Below are calculated minimum direct gaps for 8 crystals that contain copper. The method throughout is TPSSh, and the code is VASP 6.6.1. The atomic positions and cell shapes used here were obtained earlier with r2SCAN. Unlike the other columns, the mean atomic mass is simply worked out from the formula.

```json
[
  {"crystal": "ZnCu2GeSe4", "structure": "I-42m", "minimum direct gap (eV)": 0.526, "mean atomic mass (u)": 72.6},
  {"crystal": "CaCu2GeSe4", "structure": "I-42m", "minimum direct gap (eV)": 1.507, "mean atomic mass (u)": 69.5},
  {"crystal": "CuTeCN", "structure": "P6_3mc", "minimum direct gap (eV)": 2.170, "mean atomic mass (u)": 54.3},
  {"crystal": "GaIn2Cu3O6", "structure": "C2/m", "minimum direct gap (eV)": 1.347, "mean atomic mass (u)": 48.8},
  {"crystal": "AlIn2Cu3O6", "structure": "C2/m", "minimum direct gap (eV)": 1.658, "mean atomic mass (u)": 45.3},
  {"crystal": "CuSeCN", "structure": "P6_3mc", "minimum direct gap (eV)": 2.894, "mean atomic mass (u)": 42.1},
  {"crystal": "CuCSN", "structure": "P6_3mc", "minimum direct gap (eV)": 3.390, "mean atomic mass (u)": 30.4},
  {"crystal": "CuCNO", "structure": "P6_3mc", "minimum direct gap (eV)": 2.552, "mean atomic mass (u)": 26.4}
]
```

The minimum direct gap ranges from 0.526 eV for ZnCu2GeSe4 up to 3.390 eV for CuCSN. Crystals with a higher mean atomic mass tend to have a smaller minimum direct gap, though this is a tendency and not a strict rule. For CaCu2GeSe4 and GaIn2Cu3O6 the rule breaks down. The mean atomic mass is 69.5 u for CaCu2GeSe4 and 48.8 u for GaIn2Cu3O6, while the minimum direct gap is 1.507 eV for CaCu2GeSe4 and 1.347 eV for GaIn2Cu3O6, so the minimum direct gap of CaCu2GeSe4 is larger.